The formation energy, volume per atom and density of states near the Fermi level of crystals of three elements

This table gives the formation energy, volume per atom and density of states near the Fermi level of 7 crystals of three elements. The figures were calculated, using LDA within VASP. The column of mean atomic masses needs no calculation, since it comes straight from the formula.

\begin{tabular}{lrrrr}
\hline
crystal & formation energy (eV/atom) & volume per atom (Å³) & DOS within 0.2 eV of the Fermi level (states/eV per atom) & mean atomic mass (u) \\
\hline
AuBiTe2 (P3m1) & 0.094 & 34.76 & 0.308 & 165.3 \\
GaInSb2 (R3m) & -0.083 & 30.74 & 0.026 & 107.0 \\
WSiGe (I4mm) & -0.212 & 13.95 & 0.150 & 94.9 \\
NiPtS2 (R3m) & -0.373 & 15.40 & 0.558 & 79.5 \\
SrNiGe3 (I4mm) & -0.561 & 18.21 & 0.317 & 72.8 \\
Al6CuIr (P-6m2) & -0.309 & 14.97 & 0.328 & 52.2 \\
TiNbC2 (P4/mmm) & -0.757 & 10.33 & 0.320 & 41.2 \\
\hline
\end{tabular}

The volume per atom and the mean atomic mass tend to rise together: a larger volume per atom mostly goes with a higher mean atomic mass. Compare SrNiGe3 with WSiGe. The volume per atom is 18.21 Å³ for SrNiGe3 and 13.95 Å³ for WSiGe, so SrNiGe3 has the larger volume per atom, but its mean atomic mass is lower: 72.8 u against 94.9 u. The largest volume per atom in the table belongs to AuBiTe2, at 34.76 Å³, and the smallest to TiNbC2, at 10.33 Å³. Densities from LDA are usually slightly too high, because the volumes it gives are slightly smaller than measured.